For 7 crystals of space group I-4, the band gaps were calculated with PBE using Quantum ESPRESSO 7.5, and the results are collected in the table below. Before these calculations, all structures were relaxed using LDA. Note the mean atomic mass column: it comes straight from the formula rather than from the calculations.

| crystal | band gap (eV) | mean atomic mass (u) |
|---|---|---|
| ZnAlBS4 | 3.021 | 33 |
| ZnAlGaS4 | 2.988 | 41 |
| SrTiSnPbO6 | 2.917 | 56 |
| ZnAlInS4 | 2.377 | 48 |
| YInAg2Te4 | 1.194 | 116 |
| Pd3Sb | 0.000 | 110 |
| Pd3P | 0.000 | 88 |

Averaged over the 3 crystals that contain sulfur, the band gap is 2.795 eV. The remaining crystals average 1.028 eV. If the crystals are compared in pairs, the one with the higher mean atomic mass usually has the smaller band gap. YInAg2Te4 and Pd3P go against this tendency. The mean atomic mass is higher for YInAg2Te4 (116 u) than for Pd3P (88 u), whereas the band gap of YInAg2Te4, 1.194 eV, is larger than that of Pd3P, 0.000 eV.